For 11 crystals of three elements, the minimum optical phonon frequency, density and maximum zone-centre phonon frequency without LO shift were calculated with MACE-MPA-0+D3(BJ) using MACE. The results are given in the table below. The mean atomic mass was not calculated but followed directly from the formula of each crystal.

| crystal | structure | min. optical phonon at Γ (cm⁻¹) | density (g/cm³) | max. phonon at Γ, no LO shift (cm⁻¹) | mean atomic mass (u) |
|---|---|---|---|---|---|
| ScGaO3 | I4/mcm | −323 | 5.187 | 858.73 | 32.5 |
| ScAlO3 | R3m | 114 | 3.620 | 691.03 | 24.0 |
| B2SbAs | P-4m2 | 129 | 5.798 | 512.93 | 54.6 |
| Gd2SeO2 | I4/mmm | 73 | 7.938 | 512.14 | 85.1 |
| BaTiO3 | cubic perovskite | −200 | 6.022 | 454.31 | 46.6 |
| Al2SbP | P-4m2 | 100 | 3.574 | 380.23 | 51.7 |
| Al2SbAs | R3m | 59 | 4.082 | 349.51 | 62.7 |
| CoSbS | P2_13 | 118 | 7.308 | 328.56 | 70.9 |
| ZrPtS4 | P2/m | −59 | 5.655 | 327.52 | 69.1 |
| Hf4Se7S | Cm | 24 | 7.622 | 289.88 | 108.2 |
| Bi3SbTe6 | R-3m | 41 | 7.535 | 162.53 | 151.4 |

On the whole, the mean atomic mass and the maximum zone-centre phonon frequency without LO shift moved in opposite directions: crystals whose mean atomic mass was higher mostly had a lower maximum zone-centre phonon frequency without LO shift. An exception was Gd2SeO2, whose mean atomic mass of 85.1 u exceeded the 62.7 u of Al2SbAs, while its maximum zone-centre phonon frequency without LO shift of 512.14 cm⁻¹ was higher than the 349.51 cm⁻¹ of Al2SbAs. Of the crystals in the table, ScGaO3 had the highest maximum zone-centre phonon frequency without LO shift (858.73 cm⁻¹) and Bi3SbTe6 the lowest maximum zone-centre phonon frequency without LO shift (162.53 cm⁻¹). A mean maximum zone-centre phonon frequency without LO shift of 629.05 cm⁻¹ was found for the 4 crystals that contain oxygen, against 335.88 cm⁻¹ for the others. In the table, imaginary phonon frequencies were listed as negative numbers. Their presence showed that the structure was not stable in the form considered.